The table lists static permittivity, refractive index and volume per atom for 6 crystals that contain sulfur. All values were calculated with PBE in VASP 6.6.1.

```
crystal       structure  static relative permittivity  long-wavelength refractive index  volume per atom (Å³)
Na2SO4             Fddd                          5.99                             1.492                 13.15
Rb2S       antifluorite                          6.56                             1.784                 40.08
CdHSCl           P6_3mc                         11.53                             1.935                 22.37
Li4SeS           P4/mmm                          8.05                             2.030                 16.72
TaCu3Se3S           R3m                          6.92                             2.578                 23.02
VCu3S4            P-43m                          7.41                             2.656                 20.07
```

At the top of the range is Rb2S, with the largest volume per atom: 40.08 Å³. At the bottom is Na2SO4, with 13.15 Å³. Volume per atom and refractive index do not follow each other in any clear way in this set. With PBE, volumes tend to be slightly too large. The densities are then slightly too low.